### How films with (11-20) faces compare in ionisation energy, band gap and mean nearest-neighbour distance

Here are 6 films with (11-20) faces with their ionisation energy, band gap and mean nearest-neighbour distance. Every value comes from a PBEsol calculation run in Quantum ESPRESSO 7.5.

```
crystal	crystal structure	film	ionisation energy (eV)	band gap (eV)	mean nearest-neighbour distance (Å)
BN(11-20)	wurtzite	8.9 Å	6.678	3.77	1.507
ZnCdSe2(11-20)	R3m	8.3 Å	5.722	1.57	2.454
B5Sb2AsP2(11-20)	R3m	3.4 Å	5.402	1.21	1.949
In2AsP(11-20)	R3m	4.2 Å	5.233	1.59	2.526
HgCdTe2(11-20)	P3m1	11.5 Å	5.139	0.92	2.779
ScGaN2(11-20)	R3m	6.6 Å	4.312	1.69	1.932
```

Here band gap and mean nearest-neighbour distance pull in opposite directions. Where the band gap is larger, the mean nearest-neighbour distance is usually smaller. Compare In2AsP(11-20) with B5Sb2AsP2(11-20). In2AsP(11-20) has a larger band gap, 1.59 eV against 1.21 eV, and still its mean nearest-neighbour distance, at 2.526 Å, is larger than that of B5Sb2AsP2(11-20), at 1.949 Å. BN(11-20) has the largest band gap in the table, at 3.77 eV, and HgCdTe2(11-20) the smallest, at 0.92 eV.